Calculated minimum direct gap and electron affinity of films with (11-20) faces that contain selenium

For 14 films with (11-20) faces that contain selenium we compute the minimum direct gap and electron affinity with PBEsol, using VASP, and collect the results in the table below.

```
crystal             crystal structure    film  minimum direct gap (eV)  electron affinity (eV)
ZnSe(11-20)                  wurtzite   7.9 Å                      2.2                   3.700
Zn2BeSeS2(11-20)                 P3m1   7.5 Å                      2.6                   3.291
Sc2SeSO(11-20)                 P6_3mc   5.3 Å                      1.5                   3.598
MgPbSe2(11-20)                   R-3m   8.1 Å                      1.7                   3.483
CdPbTeSe(11-20)                  P3m1   9.2 Å                      1.6                   3.500
ZnCdTeSe(11-20)                   R3m   4.3 Å                      2.1                   3.485
Zn2CdSe2S(11-20)                 P3m1   6.0 Å                      1.9                   3.882
Zn3BeSeS3(11-20)                  R3m   3.8 Å                      3.1                   3.086
Cd2Hg2Te3Se(11-20)               P3m1   6.8 Å                      1.3                   4.076
Mg3HgSe2S2(11-20)                P3m1   4.1 Å                      2.6                   3.512
Cd2SeS(11-20)                    P3m1   6.3 Å                      1.9                   4.068
Sn5Se4S(11-20)                   R-3m   4.2 Å                      1.2                   3.645
MgZnSeS(11-20)                    R3m   6.0 Å                      2.5                   3.433
ZnHgTeSe(11-20)                  P3m1  10.8 Å                      0.8                   4.490
```

A larger electron affinity tends to go with a smaller minimum direct gap in this table. Compare ZnSe(11-20) with MgPbSe2(11-20). The electron affinity of ZnSe(11-20) is larger (3.700 eV against 3.483 eV), while its minimum direct gap is larger (2.2 eV against 1.7 eV).

The tendency fails again for Cd2SeS(11-20) and Sc2SeSO(11-20). Cd2SeS(11-20) has the larger electron affinity, 4.068 eV against 3.598 eV, while its minimum direct gap of 1.9 eV remains larger than the 1.5 eV we find for Sc2SeSO(11-20). For CdPbTeSe(11-20) the electron affinity is 3.500 eV, for Mg3HgSe2S2(11-20) it is 3.512 eV, almost the same. The minimum direct gap, in contrast, differs clearly: 1.6 eV and 2.6 eV. Averaged over the 4 crystals that contain tellurium, the minimum direct gap is 1.5 eV. For the rest of the table it is 2.1 eV.